## Table of lattice parameter a, bulk modulus and elastic constant C11: crystals of space group P31m

The lattice parameter a, bulk modulus and elastic constant C11 of 10 crystals of space group P31m were computed in MACE at the MACE-MPA-0 level and are listed here. The mean atomic mass is not a calculated result but follows from the formula.

| crystal | a (Å) | bulk modulus (GPa) | mean atomic mass (u) | C11 (GPa) |
|---|---|---|---|---|
| Na2SO | 7.113 | 40 | 24 | 58.80 |
| Ti5SiC6 | 6.098 | 175 | 28 | 283.83 |
| Na2SeO | 7.493 | 19 | 35 | 35.73 |
| NbAlN | 5.189 | 228 | 45 | 348.65 |
| Na2TeO | 7.868 | 23 | 47 | 40.44 |
| MgZn2Cd3O6 | 5.945 | 101 | 49 | 135.44 |
| Mg3Si2GeAs6 | 7.221 | 43 | 54 | 53.38 |
| Mg3Si2GeSb6 | 7.844 | 37 | 78 | 42.68 |
| Zn6Te5S | 7.440 | 47 | 89 | 77.27 |
| NiBi2 | 6.447 | 44 | 159 | 76.00 |

Of all entries, NbAlN reaches the highest elastic constant C11 (348.65 GPa) and Na2SeO the lowest (35.73 GPa). Where the elastic constant C11 is higher, the bulk modulus is usually higher too. The tendency fails for Na2SO and Mg3Si2GeAs6. Although Na2SO has the higher elastic constant C11, 58.80 GPa against 53.38 GPa, its bulk modulus of 40 GPa is lower than the 43 GPa of Mg3Si2GeAs6. Down the group, the elastic constant C11 goes up and down: Na2SO 58.80 GPa, Na2SeO 35.73 GPa, Na2TeO 40.44 GPa. Split by whether they contain sodium, the crystals differ in mean elastic constant C11: 44.99 GPa for those 3, 145.32 GPa for the others.